**Phosphorus-doped crystals: computed change in volume per atom, substitution energy and distance to the site's neighbours**

For 9 phosphorus-doped crystals, the change in volume per atom, substitution energy and distance to the site's neighbours were computed with PBE+D3(BJ) in GPAW. The table shows them.

| crystal | crystal structure | defect | change in volume (%) | substitution energy (eV) | mean distance to neighbours (Å) |
|---|---|---|---|---|---|
| InSe | P-6m2 | P-doped, cell of 32 atoms | −1.16 | 1.532 | 2.517 |
| ZrSnS4 | P2/m | P-doped, cell of 24 atoms | −0.07 | 1.807 | 2.474 |
| TaMoSe2S2 | P-6m2 | P-doped, cell of 24 atoms | −0.45 | 1.499 | 2.465 |
| TaSe2 | P6_3/mmc | P-doped, cell of 24 atoms | −0.81 | 1.359 | 2.448 |
| NbMoSe3S | P3m1 | P-doped, cell of 36 atoms | 0.04 | 1.963 | 2.436 |
| WMoTeS3 | P3m1 | P-doped, cell of 36 atoms | −0.56 | 1.556 | 2.429 |
| TiMoS4 | P-6m2 | P-doped, cell of 24 atoms | −0.97 | 1.711 | 2.429 |
| NbW2MoSe8 | Pmm2 | P-doped, cell of 24 atoms | −1.15 | 1.176 | 2.422 |
| WMoSe4 | Pmma | P-doped, cell of 24 atoms | −1.48 | 1.167 | 2.408 |

As a tendency, a higher substitution energy goes with a larger change in volume per atom. Compare P-doped TiMoS4 with P-doped TaMoSe2S2: substitution energy 1.711 eV against 1.499 eV, change in volume per atom −0.97 % against −0.45 %. The substitution energy of P-doped TiMoS4 is higher, and still its change in volume per atom is smaller. Of the crystals in the table, P-doped NbMoSe3S has the highest substitution energy, 1.963 eV, and P-doped WMoSe4 the lowest substitution energy, 1.167 eV. Of the crystals, 5 contain sulfur. Their mean substitution energy is 1.707 eV, that of the others 1.308 eV. All defects here are neutral. Their energies refer to atoms exchanged with the pure elements.